The table below lists the maximum atomic spin moment and maximum gap near the Fermi level of 8 point defects in crystals that contain oxygen, calculated at the HSE03 level with VASP. Structural relaxation was carried out separately, with PBE, prior to these calculations.

```
crystal    crystal structure                                      defect  max. spin moment of an atom (μB)  max. gap near the Fermi level (eV)
Mn3O4               I4_1/amd                  Cd-doped, cell of 28 atoms                             4.516                               1.763
ScTaO4                  Cmmm         Sc-on-Ta antisite, cell of 24 atoms                             0.355                               3.714
HfSiGe2O8                 P2  Ge vacancy (site 1 of 2), cell of 23 atoms                             0.687                               3.177
Mg2GeSnO6                 R3                  Al-doped, cell of 40 atoms                             0.143                               4.176
TiO2                    Pbcn                                      25% Nb                             0.699                               2.996
BPO4                     I-4            B interstitial, cell of 31 atoms                             0.385                               2.707
LiTaO3                  Cmcm         Ta-on-Li antisite, cell of 30 atoms                             0.607                               2.637
SiO2                      C2                   N-doped, cell of 24 atoms                             0.582                               3.405
```

Of the crystals listed, Cd-doped Mn3O4 has the largest maximum atomic spin moment (4.516 μB) and Al-doped Mg2GeSnO6 the smallest (0.143 μB). There is a general tendency for the maximum gap near the Fermi level to be smaller where the maximum atomic spin moment is larger. This does not hold for every pair. The Ge vacancy in HfSiGe2O8 has the larger maximum atomic spin moment (0.687 μB against 0.385 μB for the B interstitial in BPO4), yet its maximum gap near the Fermi level is larger: 3.177 eV against 2.707 eV.